**Computed ionisation energy and band gap of sheets that contain oxygen**

The table below lists the ionisation energy and band gap of 7 sheets that contain oxygen. All values were calculated with LDA in GPAW. The atomic positions and cell shapes came from an earlier relaxation with PBEsol.

```
crystal     ionisation energy (eV)  band gap (eV)
Ba3SO6                       4.705          2.960
Pb3SO6                       6.085          2.629
PbO                          4.963          2.617
Sr3SO6                       4.562          2.533
Sn3SO6                       5.824          2.180
SrBiO2F                      5.030          1.385
ZrTiSeS2O3                   5.209          0.410
```

Pb3SO6 came out with the highest ionisation energy, 6.085 eV, and Sr3SO6 with the lowest ionisation energy, 4.562 eV. The ionisation energy and the band gap did not appear to be related in any clear way.